### Minimum direct gap, linear thermal expansion coefficient at 300 K and Debye temperature of crystals that contain zinc

Using VASP with PBEsol, we computed the minimum direct gap, linear thermal expansion coefficient at 300 K and Debye temperature of 13 crystals that contain zinc, and the table reports the results.

```
crystal   structure  minimum direct gap (eV)  linear thermal expansion at 300 K (×10⁻⁶/K)  elastic Debye temperature (K)
MgZn3O4          Cm                     1.23                                         3.59                          424.2
Mg3ZnO4          Cm                     2.35                                         4.53                          514.1
Mg3ZnO4       P-43m                     2.66                                         4.88                          518.3
ZnCdSe2          Cm                     0.77                                         5.07                          216.5
ZnSiAs2       I-42d                     1.03                                         5.47                          364.8
Zn3CdSe4         Cm                     0.93                                         5.99                          240.1
ZnS        wurtzite                     2.15                                         6.47                          351.9
Zn2SeO        P-4m2                     0.38                                         6.48                          301.6
Zn3BeS4       P-43m                     2.77                                         6.57                          410.7
Zn4Te3S       P-43m                     1.02                                         8.20                          244.7
TiZnO3          R-3                     3.05                                         9.14                          521.5
Ba2ZnWO6      Fm-3m                     3.11                                        10.78                          399.6
NaZnAs       P4/nmm                     0.43                                        22.19                          278.6
```

The highest Debye temperature in the table belongs to TiZnO3 (521.5 K), and the lowest to ZnCdSe2 (216.5 K). In general, the minimum direct gap is larger where the Debye temperature is higher, with some exceptions. Mg3ZnO4 (Cm) runs against this trend. Its Debye temperature is higher than that of Ba2ZnWO6 (514.1 K against 399.6 K), yet its minimum direct gap is smaller (2.35 eV against 3.11 eV). The 3 crystals that contain magnesium have a mean Debye temperature of 485.5 K, the others one of 333.0 K.